Computed birefringence, minimum optical phonon frequency and refractive index for a set of crystals of three elements

Listed below are 11 crystals of three elements with their birefringence, minimum optical phonon frequency and refractive index. All values were computed with PBEsol using Quantum ESPRESSO.

\begin{tabular}{lrrrr}
\hline
crystal & structure & birefringence, extraordinary less ordinary index & min. optical phonon at Γ (cm⁻¹) & long-wavelength refractive index \\
\hline
NaAsF6 & Fm-3m & 0.0000 & -33.3 & 1.3 \\
NaNF6 & Fm-3m & 0.0000 & -68.9 & 1.4 \\
Sr2ClF3 & R3m & -0.0064 & 67.3 & 1.6 \\
SrHfO3 & P4mm & -0.0072 & 38.8 & 2.1 \\
Mg2SeS & P-4m2 & 0.0024 & 96.6 & 2.1 \\
LiNbO3 & P4mm & -0.1706 & 168.2 & 2.2 \\
Al3BN4 & P-43m & 0.0000 & 333.3 & 2.2 \\
CaTiO3 & P4mm & -0.1321 & 138.3 & 2.3 \\
Cs2HgS & Heusler & 0.0000 & 45.9 & 2.6 \\
SrCa2As2 & P-3m1 & 0.1094 & 96.8 & 2.7 \\
NbRuAs & half-Heusler & 0.0000 & 201.5 & 4.7 \\
\hline
\end{tabular}

Sorting by refractive index gives no consistent order in birefringence. The birefringence ranges from -0.1706 for LiNbO3 to 0.1094 for SrCa2As2. Crystals that contain oxygen, 3 in number, show a mean birefringence of -0.1033, while the others show 0.0132. The phonon frequencies in this table follow the usual convention, with imaginary frequencies shown as negative numbers. Where these occur, the structure is unstable in its present form.